Basal-plane Drude plasma energy and volume per atom of crystals of space group R-3m

This report covers 8 crystals of space group R-3m. Their basal-plane Drude plasma energy and volume per atom were obtained from r2SCAN calculations carried out with the unnamed plane-wave code.

```
crystal  basal-plane Drude plasma energy (eV)  volume per atom (Å³)
ReB2                                      6.5                 8.875
TiVC2                                     4.8                 9.466
CaSi2                                     1.8                22.413
Ti2AlC                                    4.4                13.926
Y3N2                                      3.3                18.519
Y2B                                       2.9                26.642
AlPt                                      6.2                14.794
Lu3N2                                     3.6                16.537
```

Crystals with a larger volume per atom tend to have a lower basal-plane Drude plasma energy, though this is not a strict rule. Compare Y2B with CaSi2. Although Y2B has a larger volume per atom (26.642 Å³ versus 22.413 Å³), its basal-plane Drude plasma energy is higher (2.9 eV versus 1.8 eV). In the volume per atom column the two ends are Y2B and ReB2: Y2B has the largest volume per atom with 26.642 Å³, and ReB2 the smallest volume per atom with 8.875 Å³.